### Overview of minimum direct gap and electron affinity in films that contain oxygen

SIESTA calculations at the WC level provide the minimum direct gap and electron affinity listed here for 8 films that contain oxygen. r2SCAN was used beforehand to relax the crystal structures.

```
crystal         crystal structure    film  minimum direct gap (eV)  electron affinity (eV)
Sr2GaSbO6(100)               I4/m  11.0 Å                      0.9                    4.91
SiO2(001)                    C2/c  13.7 Å                      2.0                    4.80
CuPbAsO4(001)                 P-1  15.0 Å                      1.6                    4.73
Li2TiO3(010)                 C2/c   8.6 Å                      2.2                    4.15
ZrGeO4(001)                I4_1/a   5.3 Å                      3.7                    3.55
MgZnO2(010)                Pmc2_1  11.2 Å                      1.9                    3.16
YAlO3(11-20)                 R-3c   5.3 Å                      4.2                    2.09
LaYO3(10-10)                  R32   6.9 Å                      3.2                    1.10
```

With 4.91 eV, Sr2GaSbO6(100) has the largest electron affinity listed, while LaYO3(10-10) has the smallest at 1.10 eV. Minimum direct gap and electron affinity tend to move in opposite directions here: a larger electron affinity mostly comes with a smaller minimum direct gap. One exception is Li2TiO3(010): its electron affinity is larger than that of MgZnO2(010) (4.15 eV against 3.16 eV), yet its minimum direct gap is larger (2.2 eV against 1.9 eV).